### Lattice parameter a and density of crystals of space group Pa-3 that contain sulfur: calculated values

This table holds calculated lattice parameter a and density for 9 crystals of space group Pa-3 that contain sulfur. The calculations used PBEsol and were run in GPAW 26.7.0. I did not calculate the mean atomic mass. It comes directly from the chemical formula.

| crystal | a (Å) | mean atomic mass (u) | density (g/cm³) |
|---|---|---|---|
| HfS2 | 6.2297 | 80.9 | 6.665 |
| FeS2 | 5.3406 | 40.0 | 5.231 |
| CoS2 | 5.4036 | 41.0 | 5.180 |
| MnS2 | 5.4477 | 39.7 | 4.891 |
| SnS2 | 6.2939 | 60.9 | 4.871 |
| NiS2 | 5.5226 | 40.9 | 4.843 |
| CdS2 | 6.2767 | 58.8 | 4.742 |
| GeS2 | 5.9539 | 45.6 | 4.304 |
| VS2 | 5.7598 | 38.4 | 4.000 |

Crystals with a larger lattice parameter a mostly have a higher mean atomic mass as well. The tendency does not hold for VS2 and CoS2. With 5.7598 Å against 5.4036 Å, VS2 has the larger lattice parameter a, but its mean atomic mass, 38.4 u, is lower than that of CoS2, 41.0 u.